## Crystals of space group Imm2 that contain arsenic: band gaps

Calculations with LDA in GPAW 26.7.0 supply the band gaps of 8 crystals of space group Imm2 that contain arsenic, which the following table sets side by side. A prior relaxation with PBEsol fixes the crystal structures used here. The mean atomic mass does not come from the calculations. It follows directly from the chemical formula.

| crystal | band gap (eV) | mean atomic mass (u) |
|---|---|---|
| Al5As2P3 | 1.2 | 37.77 |
| Al4BAs5 | 0.8 | 49.33 |
| AlGa2As3 | 0.8 | 65.20 |
| Al3BiAs2 | 0.5 | 73.30 |
| Ga5SbAs4 | 0.0 | 77.01 |
| AlIn2As3 | 0.2 | 80.23 |
| Al2InSb2As | 0.6 | 81.20 |
| Ga2In3As5 | 0.0 | 85.85 |

Sort the crystals by mean atomic mass, and their band gaps mostly run the other way. The trend does not hold for Al2InSb2As and Ga5SbAs4. The mean atomic mass of Al2InSb2As (81.20 u) exceeds that of Ga5SbAs4 (77.01 u), while the band gap of Al2InSb2As (0.6 eV) is larger than the 0.0 eV of Ga5SbAs4. On average, the band gap comes to 0.3 eV for the 3 crystals that contain indium and to 0.7 eV for the rest.